**A look at crystals of space group Pmmm that contain nickel through their lattice parameter a and bulk modulus**

Using SevenNet and the SevenNet-0 method, we computed the lattice parameter a and bulk modulus for 8 crystals of space group Pmmm that contain nickel, and the table gathers them in one place. Unlike the other columns, the mean atomic mass requires no calculation of the crystal. The formula alone fixes it.

```
crystal     a (Å)  mean atomic mass (u)  bulk modulus (GPa)
NiPdPtRu    3.797                   115               223.1
MnFe2CoNi4  3.567                    58               135.4
Fe2Ni5Pd    3.536                    64               165.5
FeCoNiPd    3.488                    70               139.7
MnGaNiRh    3.443                    72               139.3
MnZnNiRh    3.099                    70               141.5
Co2NiPt     2.624                    93               247.3
MnCoNi2     2.506                    58               131.5
```

As a rule of thumb, the mean atomic mass follows the bulk modulus here. A crystal whose bulk modulus is higher mostly has a mean atomic mass that is higher. Compare Fe2Ni5Pd and MnGaNiRh: the bulk modulus is higher for Fe2Ni5Pd (165.5 GPa, against 139.3 GPa), while the mean atomic mass is lower (64 u, against 72 u).